Crystals of space group R-3, calculated formation energy and band gap

Calculations with r2SCAN in VASP 6.6.1 were carried out for 11 crystals of space group R-3. The table lists the resulting formation energy and band gap. The mean atomic mass listed was obtained from the formula of each crystal.

```
crystal,formation energy (eV/atom),band gap (eV),mean atomic mass (u)
CaMgC2O6,-2.3623,5.8,18.44
MnNiF6,-2.5251,1.9,28.45
TiCoO3,-2.5168,1.0,30.96
BaBiO3,-2.0331,0.3,78.86
Y3Pt4,-1.3206,0.0,149.58
La3Au4,-0.9275,0.0,172.09
V6Mo,-0.0435,0.0,57.37
Pd2Te3,-0.3382,0.0,119.13
Hf3Au4,-0.5067,0.0,189.05
La3Ir2,-0.7676,0.0,160.23
NbAl10W,-0.2304,0.0,45.55
```

The formation energy was highest for V6Mo (-0.0435 eV/atom) and lowest for MnNiF6 (-2.5251 eV/atom). In most cases, the crystals with the larger band gap showed the lower formation energy. Against the tendency, CaMgC2O6 shows a larger band gap than MnNiF6 (5.8 eV vs. 1.9 eV), while its formation energy is higher (-2.3623 eV/atom vs. -2.5251 eV/atom).